For 10 crystals of space group R3m, the Poisson's ratio, mean nearest-neighbour distance and elastic constant C33 were calculated with r2SCAN+rVV10 using the unnamed code, and the results are collected in the following table.

| crystal | Poisson's ratio | mean nearest-neighbour distance (Å) | C33 (GPa) |
|---|---|---|---|
| MoSeS | 0.23 | 2.448 | 45.05 |
| Mo2TeSeS2 | 0.23 | 2.485 | 47.66 |
| ReTeS | 0.31 | 2.494 | 51.08 |
| Bi5Sb3 | 0.27 | 3.002 | 39.02 |
| GeTe | 0.19 | 2.814 | 40.76 |
| ZrTiSnPbO6 | 0.34 | 2.029 | 206.70 |
| ZrTiSn2O6 | 0.34 | 1.997 | 161.92 |
| MoTeS | 0.23 | 2.522 | 49.52 |
| BP | 0.23 | 1.849 | 24.00 |
| BN | 0.22 | 1.444 | 37.90 |

- Where the elastic constant C33 is higher, the Poisson's ratio is mostly higher too.
- For GeTe and BP the tendency does not hold. With 40.76 GPa, the elastic constant C33 of GeTe is higher than the 24.00 GPa of BP, yet its Poisson's ratio, 0.19, is lower than 0.23.
- At one end of the range lies ZrTiSnPbO6, with an elastic constant C33 of 206.70 GPa. At the other lies BP, with 24.00 GPa.